For 20 crystals that contain lanthanum, the density and volume per atom were calculated with CHGNet 0.3.0. The calculations were run in the chgnet package, and the results are collected in the table below.

<table>
<tr><th>crystal</th><th>structure</th><th>density (g/cm³)</th><th>volume per atom (Å³)</th></tr>
<tr><td>La3Tl</td><td>Cu3Au type</td><td>7.8</td><td>32.889</td></tr>
<tr><td>LaMg</td><td>CsCl type</td><td>4.3</td><td>31.298</td></tr>
<tr><td>LaAs</td><td>rock salt</td><td>6.1</td><td>28.954</td></tr>
<tr><td>NaLaO2</td><td>I4_1/amd</td><td>4.9</td><td>16.562</td></tr>
<tr><td>La3YO6</td><td>Pm</td><td>6.2</td><td>16.046</td></tr>
<tr><td>LaVO4</td><td>I4_1/amd</td><td>4.5</td><td>15.573</td></tr>
<tr><td>KLaZr2O6</td><td>P4/mmm</td><td>5.2</td><td>14.570</td></tr>
<tr><td>LaNi5</td><td>P6/mmm</td><td>8.4</td><td>14.199</td></tr>
<tr><td>LaHf2CuO6</td><td>P4/mmm</td><td>8.0</td><td>13.690</td></tr>
<tr><td>LaScO3</td><td>Pnma</td><td>5.7</td><td>13.592</td></tr>
<tr><td>La2CoSnO6</td><td>Fm-3m</td><td>7.0</td><td>13.075</td></tr>
<tr><td>LaNbO4</td><td>P-4m2</td><td>6.4</td><td>12.843</td></tr>
<tr><td>LaTaO4</td><td>R-3m</td><td>8.4</td><td>12.674</td></tr>
<tr><td>La2TiRuO6</td><td>P4/mmm</td><td>6.9</td><td>12.613</td></tr>
<tr><td>LaMgScO4</td><td>I4mm</td><td>5.1</td><td>12.595</td></tr>
<tr><td>La2MgTiO6</td><td>P2_1/c</td><td>5.9</td><td>12.511</td></tr>
<tr><td>LaScCuO4</td><td>I4mm</td><td>6.0</td><td>12.405</td></tr>
<tr><td>LaScAlBiO6</td><td>R3</td><td>6.9</td><td>12.399</td></tr>
<tr><td>La2TiNiO6</td><td>Fm-3m</td><td>6.5</td><td>12.183</td></tr>
<tr><td>LaAlO3</td><td>cubic perovskite</td><td>6.4</td><td>11.078</td></tr>
</table>

With densities of 6.1 g/cm³ and 6.2 g/cm³, LaAs and La3YO6 are close in density. In volume per atom they are far apart, at 28.954 Å³ and 16.046 Å³. The density and the volume per atom appear to vary independently of each other within this set. Density equals mean atomic mass over volume per atom. The mass is taken in u and the volume in Å³. The factor 1.6605 then converts the quotient to g/cm³. The mean density is 5.1 g/cm³ for the 3 crystals that contain magnesium. It is 6.5 g/cm³ for all other crystals in the table. Not all of these crystals are necessarily possible to make. Calculations of this kind cannot show this, and some crystals exist only on paper.